For each of 6 crystals that contain lanthanum, the table gives the linear thermal expansion coefficient at 300 K and Grüneisen parameter as calculated with LDA in Quantum ESPRESSO 7.5.

| crystal | structure | linear thermal expansion at 300 K (×10⁻⁶/K) | Grüneisen parameter at 300 K |
|---|---|---|---|
| LaH2 | fluorite | 5 | 0.680 |
| LaP | rock salt | 8 | 1.383 |
| LaS | rock salt | 9 | 1.542 |
| LaSe | rock salt | 10 | 1.588 |
| LaSc3As4 | Pm-3m | 11 | 1.597 |
| LaTl | CsCl type | 12 | 1.524 |

In this set, LaTl has the largest linear thermal expansion coefficient at 300 K and LaH2 the smallest linear thermal expansion coefficient at 300 K, with values of 12 ×10⁻⁶/K and 5 ×10⁻⁶/K. Where the linear thermal expansion coefficient at 300 K is larger, the Grüneisen parameter is mostly larger too. LaTl does not follow this: its linear thermal expansion coefficient at 300 K is larger than that of LaSe (12 ×10⁻⁶/K against 10 ×10⁻⁶/K), yet its Grüneisen parameter is smaller (1.524 against 1.588).